Using SevenNet at the SevenNet-l3i5+D3(BJ) level, we calculated the density and mean nearest-neighbour distance of 9 crystals that contain manganese. The results are tabulated below. The mean atomic mass column is taken from the formula rather than from the calculations.

| crystal | density (g/cm³) | mean nearest-neighbour distance (Å) | mean atomic mass (u) |
|---|---|---|---|
| Li2Mn3NiO8 (R-3m) | 4.3 | 1.9392 | 26 |
| Ca2Ti2MnO8 (C2/m) | 3.8 | 1.9739 | 28 |
| SrMnO3 (C222_1) | 5.2 | 2.0324 | 38 |
| NaMnO2 (P2/c) | 4.1 | 2.0575 | 27 |
| SrCaTiMnO6 (Pmmm) | 4.8 | 2.0685 | 33 |
| K2MnF4 (I4/mmm) | 2.9 | 2.2463 | 30 |
| MnAlFe2 (Heusler) | 7.2 | 2.4358 | 48 |
| MnCdSe2 (P3m1) | 5.0 | 2.5534 | 81 |
| MnBi2Te2Se2 (R-3m) | 7.5 | 2.9024 | 127 |

Sorting the table by mean atomic mass shows the density generally increasing as well, with some exceptions. For K2MnF4 and Li2Mn3NiO8 the pattern is reversed: K2MnF4 has the higher mean atomic mass (30 u vs 26 u) but the lower density (2.9 g/cm³ vs 4.3 g/cm³).

Density is the mean atomic mass divided by the volume per atom, so K2MnF4 can be less dense than Li2Mn3NiO8 despite its heavier atoms. Each atom of K2MnF4 occupies 16.9 Å³, compared with 10.1 Å³ for Li2Mn3NiO8. The highest density in the table belongs to MnBi2Te2Se2, at 7.5 g/cm³, and the lowest to K2MnF4, at 2.9 g/cm³.